Calculated lattice parameter c, density and mean nearest-neighbour distance of 6 crystals of space group Ima2 (LDA, Quantum ESPRESSO). The formula alone gives the mean atomic mass. It is not a calculated result.

| crystal | c (Å) | mean atomic mass (u) | density (g/cm³) | mean nearest-neighbour distance (Å) |
|---|---|---|---|---|
| Ta2NbP3 | 6.112 | 91.29 | 8.81 | 2.40 |
| Ta2NbC3 | 5.206 | 81.81 | 11.62 | 2.14 |
| Ta2NbN3 | 5.158 | 82.80 | 12.46 | 2.06 |
| SiO2 | 5.074 | 20.03 | 1.89 | 1.60 |
| GeO2 | 4.965 | 34.88 | 3.15 | 1.73 |
| FeCoB | 4.917 | 41.86 | 8.39 | 2.08 |

In most cases a crystal with a higher mean atomic mass also has a larger lattice parameter c. The trend does not hold for FeCoB and SiO2. FeCoB has the higher mean atomic mass, 41.86 u against 20.03 u, but its lattice parameter c is smaller, 4.917 Å against 5.074 Å. Ta2NbP3 has the largest lattice parameter c (6.112 Å), FeCoB the smallest lattice parameter c (4.917 Å). Mean lattice parameter c: 5.492 Å for the 3 crystals that contain niobium, 4.985 Å for the rest.